**Point defects in crystals that contain oxygen and their defect formation energy, maximum gap near the Fermi level and outward shift of the neighbours**

This table covers 15 point defects in crystals that contain oxygen. Their defect formation energy, maximum gap near the Fermi level and outward shift of the neighbours were calculated with PBE using the unnamed plane-wave code.

```
crystal     crystal structure                                                                            defect  defect formation energy (eV)  max. gap near the Fermi level (eV)  mean outward shift of neighbours (Å)
ScGa3O6                    Cm                                        Ga vacancy (site 1 of 3), cell of 29 atoms                         8.337                               2.302                                  0.21
Y2O3                     C2/m                                         O vacancy (site 3 of 5), cell of 29 atoms                         6.329                               2.709                                  0.06
Be2Al3GaO8                 Pm                                         O vacancy (site 5 of 8), cell of 41 atoms                         6.151                               2.043                                  0.04
Li4SiO4                   P-1                                         O vacancy (site 2 of 4), cell of 53 atoms                         5.972                               3.197                                 −0.14
Lu4NbAlO10                 Cc                                        O vacancy (site 4 of 10), cell of 31 atoms                         5.926                               2.105                                 −0.15
YTaO4                    P2/c                                         O vacancy (4-fold site), cell of 23 atoms                         5.852                               2.309                                 −0.02
MgGeO3                   C2/m                                               Ge-on-Mg antisite, cell of 30 atoms                         4.845                               1.596                                  0.13
CaCrO4               I4_1/amd                                               Cr-on-Ca antisite, cell of 36 atoms                         4.754                               1.416                                 −0.02
La4MgS6O               P6_3mc                                         S vacancy (5-fold site), cell of 23 atoms                         3.870                               1.360                                 −0.04
GaInO3                   C2/m                                         O vacancy (site 1 of 3), cell of 29 atoms                         3.778                               1.538                                 −0.22
MgZn7O8                    Pm                                         O vacancy (site 3 of 8), cell of 31 atoms                         3.768                               1.230                                 −0.16
Ga3InCd2O8               R-3m                                               Cd-on-Ga antisite, cell of 28 atoms                         3.678                               0.918                                  0.17
RbNaH2O2                   Pm  O vacancy (5-fold site), +1% biaxial strain in the (001) plane, cell of 35 atoms                         3.575                               2.795                                 −1.78
Si3GeO8                  Cmmm                                 Ge-on-Si antisite (site 1 of 2), cell of 48 atoms                         3.184                               3.486                                  0.07
ZrHf3O8                 I-42m                                               Hf-on-Zr antisite, cell of 48 atoms                        −0.071                               4.489                                 −0.01
```

Between the O vacancy in RbNaH2O2, at −1.78 Å, and the Ga vacancy in ScGa3O6, at 0.21 Å, lie all other outward shifts of the neighbours of the table. Across these crystals, outward shifts of the neighbours and defect formation energies vary without evident connection.

Neutral defects are assumed throughout, with energies for atoms exchanged with the pure elements.